### Tabulated lattice parameter a, Young's modulus and elastic constant C11 of crystals of the ReO3 type

For 11 crystals of the ReO3 type, the lattice parameter a, Young's modulus and elastic constant C11 were calculated with PBEsol in VASP. The results are given in the following table.

```
crystal   a (Å)  Young's modulus (GPa)  C11 (GPa)
ReO3     3.7675                  333.7      659.3
WO3      3.8082                  333.2      648.6
OsO3     3.7459                  318.3      620.4
TcO3     3.7199                  312.7      574.3
AlF3     3.6081                  199.6      314.3
ScF3     4.0265                  111.5      255.0
Au3N     4.2398                   66.4      209.0
BiF3     4.5163                   64.1      181.7
YCl3     5.2173                   45.7      105.4
YBr3     5.5100                   38.8       84.7
YH3      4.2164                   36.4      102.3
```

The lattice parameter a tends to decrease as the elastic constant C11 increases. Crystals whose elastic constant C11 is higher mostly show a smaller lattice parameter a. The tendency is not followed by ReO3 and AlF3. Here ReO3 has the higher elastic constant C11, 659.3 GPa compared with 314.3 GPa, while its lattice parameter a of 3.7675 Å is larger than the value of 3.6081 Å for AlF3.